For 16 crystals that contain sulfur, the maximum atomic spin moment and volume per atom were calculated with PBE+U. The calculations were run in VASP, and the results are collected in the table. The mean atomic mass is not a calculated result but follows from the formula.

\begin{tabular}{lrrrr}
\hline
crystal & structure & max. spin moment of an atom (μB) & volume per atom (Å³) & mean atomic mass (u) \\
\hline
GdSBr & P2\_1/c & 6.87 & 27.4 & 89.7 \\
Gd2SeS2 & Pnma & 6.87 & 23.7 & 91.5 \\
CsGdMgS3 & Cmcm & 6.86 & 29.8 & 68.4 \\
GdSClO4 & P2\_1/c & 6.84 & 15.2 & 41.3 \\
Eu2GeS4 & P2\_1 & 6.74 & 25.7 & 72.1 \\
EuLuCuS3 & Cmcm & 6.73 & 21.1 & 81.1 \\
Ba2MnSO6 & Fm-3m & 4.59 & 12.6 & 45.8 \\
Mn3PbSO8 & Fdd2 & 4.54 & 13.4 & 40.9 \\
MnSO3F & P2\_1/c & 4.54 & 14.6 & 25.7 \\
NaMn2InS4 & I-42m & 4.52 & 25.1 & 47.0 \\
KFeS2O8 & C2/m & 4.36 & 14.6 & 23.9 \\
Li2FeS2O8 & P2\_1/c & 3.77 & 12.3 & 20.1 \\
CrS2O6 & P2\_1/c & 2.88 & 14.7 & 23.6 \\
V2S3O10 & C2/c & 1.91 & 12.6 & 23.9 \\
VSO5 & Pnma & 1.08 & 12.4 & 23.3 \\
V2S2O11 & C2/c & 0.00 & 13.6 & 22.8 \\
\hline
\end{tabular}

Gd2SeS2 and GdSClO4 have nearly the same maximum atomic spin moment (6.87 μB and 6.84 μB) but clearly different mean atomic mass values (91.5 u and 41.3 u). When the crystals are compared by maximum atomic spin moment, those with the larger values are mostly found to have a higher mean atomic mass too. An exception is found for CsGdMgS3 and EuLuCuS3: the maximum atomic spin moment of CsGdMgS3 is larger (6.86 μB against 6.73 μB), yet its mean atomic mass is lower (68.4 u against 81.1 u).